The table below lists the degree of spin polarisation near the Fermi level and maximum atomic spin moment of 12 crystals that contain oxygen, calculated with LDA in SIESTA. The structures used here come from an earlier relaxation with PBEsol. Unlike the other columns, the mean atomic mass is not computed but simply read off from the formula.

```
crystal,degree of spin polarisation (%),mean atomic mass (u),max. spin moment of an atom (μB)
Ni3O (P6_322),2.7,48,0.104
SrCoNO2 (P4/mmm),32.7,39,0.322
NiAuO2 (P6_3/mmc),39.2,72,0.386
BaCaRu2O6 (P4/mmm),10.6,48,0.637
Ca2V2S3O3 (Fmm2),50.6,33,0.737
Mg2TaFeO6 (Fm-3m),96.9,38,0.917
VO2 (P4_2/mnm),65.5,28,0.931
Ca2HfRuO6 (I4/m),85.3,46,1.325
Na2HfVO4 (P4/mmm),53.4,42,1.738
ZnCoPb2O4 (P4/mmm),69.8,75,1.802
CrO2 (P4_2/mnm),99.1,28,1.947
Sr2MnFeO6 (Fm-3m),45.0,38,2.626
```

CrO2 has the highest degree of spin polarisation near the Fermi level in the table, at 99.1 %, and Ni3O the lowest, at 2.7 %. Crystals with a larger maximum atomic spin moment mostly have a higher degree of spin polarisation near the Fermi level as well. Sr2MnFeO6 does not fit this tendency. Its maximum atomic spin moment is larger than that of Mg2TaFeO6 (2.626 μB against 0.917 μB), yet its degree of spin polarisation near the Fermi level is lower (45.0 % against 96.9 %).